This entry lists 13 crystals of three elements together with their volume per atom and formation energy, which I obtained from r2SCAN calculations in the unnamed plane-wave code.

| crystal | structure | volume per atom (Å³) | formation energy (eV/atom) |
|---|---|---|---|
| Si3SnO8 | P1 | 18.85 | −2.56 |
| BeSO4 | F-43m | 14.75 | −1.90 |
| Ta3MoC4 | Pmmm | 10.94 | −0.53 |
| GaB2As3 | P3m1 | 16.54 | −0.03 |
| Ti2NbPt | Heusler | 15.87 | −0.58 |
| GaIn4Sb5 | I-4m2 | 33.94 | −0.22 |
| Ga3In2As5 | I-4m2 | 24.96 | −0.41 |
| Zr3TiO8 | Pm-3m | 10.56 | −3.50 |
| LaNbO4 | P-4m2 | 12.61 | −3.05 |
| Ta3WSi8 | C2 | 14.59 | −0.12 |
| Fe6Co5Ni | Cmmm | 11.45 | −0.18 |
| CaHgH3 | R3c | 14.47 | −0.10 |
| Ga4In3Sb7 | R3m | 31.62 | −0.21 |

In this set the formation energy is lowest for Zr3TiO8 (−3.50 eV/atom) and highest for GaB2As3 (−0.03 eV/atom). In this set the volume per atom does not follow the formation energy in any clear way.